## Ionisation energy, electron affinity and band gap of sheets that contain iodine

We calculated the ionisation energy, electron affinity and band gap of 7 sheets that contain iodine with LDA in GPAW 26.7.0, and the results are listed below. The structures used here come from an earlier relaxation with PBE+D3(BJ).

```
crystal                   form  ionisation energy (eV)  electron affinity (eV)  band gap (eV)
YIO               single layer                    6.46                     3.1          3.383
CdI2       parallel, I over Cd                    6.35                     4.1          2.239
PbI2                  2 layers                    6.20                     3.9          2.318
MgHgI4                2 layers                    6.11                     4.4          1.658
BiSbSe2I2             2 layers                    6.00                     4.7          1.320
Sb2SeSI2          single layer                    5.99                     4.4          1.605
TeI                   2 layers                    5.28                     4.8          0.485
```

A larger band gap mostly goes with a higher ionisation energy here, although the trend is not strict. PbI2 goes against this: its band gap is larger than that of CdI2 (2.318 eV against 2.239 eV), yet its ionisation energy is lower (6.20 eV against 6.35 eV). Looking down the ionisation energy column, the largest value belongs to YIO (6.46 eV) and the smallest to TeI (5.28 eV).